For 12 point defects in crystals that contain oxygen, the maximum gap near the Fermi level, change in volume per atom and distance to the site's neighbours given below were computed with the unnamed plane-wave code at the PBE level.

```
crystal     crystal structure                                                               defect  max. gap near the Fermi level (eV)  change in volume (%)  mean distance to neighbours (Å)
BaSrIn2O5                  Cc                                           Pb-doped, cell of 36 atoms                               1.312                -0.436                            2.803
SrTiO3       cubic perovskite                                                             12.5% Lu                               2.041                -0.732                            2.692
HfTiPb2O6                P4mm                                           Ga-doped, cell of 30 atoms                               1.118                -0.432                            2.615
Ta2O5                    Cmmm  Cl-doped, +1.5% biaxial strain in the (001) plane, cell of 28 atoms                               2.370                -0.420                            2.473
Ag4SO                   P-43m                                            F-doped, cell of 24 atoms                               0.301                 3.230                            2.280
TiO2                     Pnnm                     6.25% H, −1.5% biaxial strain in the (100) plane                               2.185                 0.484                            2.116
ZrO2                   P2_1/c                                                             12.5% Ta                               3.485                -1.137                            2.102
Zn2SnO4                spinel                                                              12.5% N                               0.342                 0.314                            2.057
Zr3TiO8                 I-42m                                           Hf-doped, cell of 48 atoms                               3.403                -0.094                            2.054
Be2Al3GaO8                 Pm                                           Ge-doped, cell of 42 atoms                               2.896                 1.681                            1.893
Al2O3                    C2/m                                           Ga-doped, cell of 40 atoms                               4.192                 0.652                            1.854
RbNaH2O2                   Pm     P-doped, +1% biaxial strain in the (001) plane, cell of 36 atoms                               1.576                 4.523                            1.432
```

The change in volume per atom generally runs counter to the distance to the site's neighbours, being smaller in crystals whose distance to the site's neighbours is larger. A counterexample is given by F-doped Ag4SO and Hf-doped Zr3TiO8. With a distance to the site's neighbours of 2.280 Å, F-doped Ag4SO exceeds Hf-doped Zr3TiO8 (2.054 Å) in this respect, but its change in volume per atom, 3.230 %, is larger than the -0.094 % found for Hf-doped Zr3TiO8.

Another deviation is found for Ga-doped HfTiPb2O6 relative to ZrO2 with 12.5% Ta. Despite a larger distance to the site's neighbours (2.615 Å versus 2.102 Å), Ga-doped HfTiPb2O6 has a change in volume per atom of -0.432 %, which is larger than the -1.137 % obtained for ZrO2 with 12.5% Ta. Among the crystals considered, P-doped RbNaH2O2 has the largest change in volume per atom (4.523 %), while ZrO2 with 12.5% Ta has the smallest (-1.137 %).